Calculated values for nitrogen vacancies in crystals that contain nitrogen, outward shift of the neighbours and maximum gap near the Fermi level

The following table gives calculated outward shift of the neighbours and maximum gap near the Fermi level for 11 nitrogen vacancies in crystals that contain nitrogen. The calculations used r2SCAN and were carried out in VASP.

```
crystal     crystal structure                                               defect  mean outward shift of neighbours (Å)  max. gap near the Fermi level (eV)
AlIn2N3                    Cm            N vacancy (site 6 of 6), cell of 35 atoms                                 0.085                               1.576
Al2Ga2InN5                R3m           N vacancy (next to 4 Al), cell of 29 atoms                                 0.071                               1.591
YSc5N6                   P2/m            N vacancy (site 3 of 4), cell of 23 atoms                                 0.062                               0.639
Sc3InN4                  Pmmm            N vacancy (site 3 of 3), cell of 31 atoms                                 0.032                               0.689
GaAlN2                   R-3m                          N vacancy, cell of 51 atoms                                 0.024                               2.530
Al2InN3                  P3m1            N vacancy (site 1 of 6), cell of 35 atoms                                 0.023                               1.622
Al5GaN6                  P3m1            N vacancy (site 2 of 6), cell of 47 atoms                                -0.040                               2.827
Li14P2N6O3                P-3                          N vacancy, cell of 24 atoms                                -0.048                               1.875
GaInN2                   P3m1  N vacancy (next to 1 Ga and 3 In), cell of 35 atoms                                -0.081                               1.482
Si5GeN8                   I-4  N vacancy (next to 1 Ge and 2 Si), cell of 27 atoms                                -0.083                               1.320
SiGe5N8                    Pm            N vacancy (site 3 of 8), cell of 27 atoms                                -0.113                               0.672
```

There is no clear connection here between outward shift of the neighbours and maximum gap near the Fermi level.